### Crystals of space group I4_1md compared by mean nearest-neighbour distance and formation energy

Calculations with PBEsol in Quantum ESPRESSO gave the mean nearest-neighbour distance and formation energy of the 12 crystals of space group I4_1md in this table. The formula alone fixes the mean atomic mass, so it is not a result of the calculations.

```
crystal  mean nearest-neighbour distance (Å)  formation energy (eV/atom)  mean atomic mass (u)
AlIrO4                                 1.889                       −1.78                 47.20
NbVO4                                  1.950                       −2.59                 34.64
TiMoN                                  2.036                       −0.98                 52.61
TiNbCN                                 2.127                       −1.23                 41.70
NbN                                    2.205                       −1.34                 53.46
HfNbCN                                 2.211                       −1.25                 74.35
ZrNbCN                                 2.220                       −1.22                 52.54
MoP                                    2.435                       −0.72                 63.46
WP                                     2.447                       −0.46                107.41
TaAlSe4                                2.500                       −0.58                 87.30
TaAs                                   2.596                       −0.59                127.94
LaAlGe                                 2.725                       −0.74                 79.51
```

Where the mean nearest-neighbour distance is larger, the mean atomic mass tends to be higher as well. An exception: ZrNbCN has a larger mean nearest-neighbour distance than NbN (2.220 Å against 2.205 Å), and still its mean atomic mass of 52.54 u is lower than that of NbN, 53.46 u. Compare LaAlGe with WP as well. The mean nearest-neighbour distance of LaAlGe is larger (2.725 Å versus 2.447 Å), while its mean atomic mass is lower (79.51 u versus 107.41 u), which is another exception. With almost equal mean nearest-neighbour distance, 2.435 Å for MoP and 2.447 Å for WP, the two still differ clearly in mean atomic mass, 63.46 u against 107.41 u.